### Maximum atomic spin moment and density of states near the Fermi level of films that contain vanadium

For 10 films that contain vanadium, maximum atomic spin moment and density of states near the Fermi level were computed at the PBEsol level with GPAW, as listed below.

| crystal | crystal structure | film | max. spin moment of an atom (μB) | DOS within 0.2 eV of the Fermi level (states/eV per atom) |
|---|---|---|---|---|
| TiVMnCo(110) | P4mm | 8.2 Å | 0.00 | 0.8 |
| V2Cr3B10(11-20) | – | 7 Å, V at the surface | 0.46 | 0.7 |
| V2Ni3Si4(111) | – | 9 Å, V at the surface | 1.14 | 0.7 |
| TiV2N3(11-20) | – | 8 Å, Ti at the surface | 0.36 | 0.5 |
| VMnAs(100) | P4/nmm | 7.1 Å | 3.16 | 0.9 |
| TaV3C2(10-10) | – | 10 Å, Ta at the surface | 0.05 | 0.7 |
| V2MnCo(110) | P4/mmm | 4.0 Å | 0.00 | 1.0 |
| Nb4V2C3(10-10) | – | 8 Å, V at the surface | 1.08 | 0.8 |
| TiVSi2(010) | Cmmm | 6.3 Å | 0.65 | 0.8 |
| ScVSn2(100) | Pmn2_1 | 4.2 Å | 2.13 | 1.0 |

Knowing the maximum atomic spin moment of an entry says little about its density of states near the Fermi level in this table.